Results for crystals that contain gallium: band gap and effective electron mass

This page collects calculated band gap and effective electron mass for 9 crystals that contain gallium. The calculations used LDA as implemented in SIESTA. The geometries used here were relaxed with PBEsol in a separate step.

```
crystal,band gap (eV),electron mass (mₑ)
Al2GaIn2N5 (Imm2),1.19,0.17
TaGaO4 (P2/c),3.32,0.91
Al5GaN6 (P31m),3.97,0.33
YGa2BN4 (Cm),1.22,0.23
Al4GaSb5 (R3m),0.60,0.06
Al3Ga4N7 (R3m),2.53,0.23
Ga4SbAsP2 (Pmm2),0.39,0.05
Y2AlGaO6 (R3),4.90,0.59
Li2Ga4CuAgS8 (Amm2),1.24,0.20
```

Across the table the effective electron mass ranges from 0.05 mₑ for Ga4SbAsP2 to 0.91 mₑ for TaGaO4. The effective electron mass mostly follows the band gap. A crystal whose band gap is larger usually also has a larger effective electron mass. An exception appears with Al5GaN6, whose band gap of 3.97 eV exceeds that of TaGaO4 (3.32 eV). Its effective electron mass, 0.33 mₑ, is nevertheless smaller than that of TaGaO4, 0.91 mₑ.